# Calculated density and maximum zone-centre phonon frequency without LO shift for crystals that contain aluminium

Calculated density and maximum zone-centre phonon frequency without LO shift of 10 crystals that contain aluminium are collected in the table. All values were obtained with PET-OMat-S in UPET.

| crystal | structure | density (g/cm³) | max. phonon at Γ, no LO shift (cm⁻¹) |
|---|---|---|---|
| YAlB2N4 | Pm | 3.8 | 1191 |
| LaAlO3 | cubic perovskite | 6.4 | 645 |
| Sc2AlIn3N6 | P31m | 5.2 | 645 |
| Zr4AlInC2 | P-6m2 | 6.1 | 564 |
| LiAlTe2 | R3m | 3.9 | 383 |
| Al10CuMo | R-3 | 3.8 | 379 |
| AlSb2As3 | P3m1 | 4.3 | 375 |
| TiAl2Pt | Pmn2_1 | 8.0 | 369 |
| AlIn2As3 | Imm2 | 4.9 | 327 |
| TiAl2 | fluorite | 2.8 | 324 |

Ordering the crystals by maximum zone-centre phonon frequency without LO shift does not produce a recognizable trend in the density. AlIn2As3 and TiAl2 are close in maximum zone-centre phonon frequency without LO shift (327 cm⁻¹ versus 324 cm⁻¹) but differ clearly in density (4.9 g/cm³ versus 2.8 g/cm³).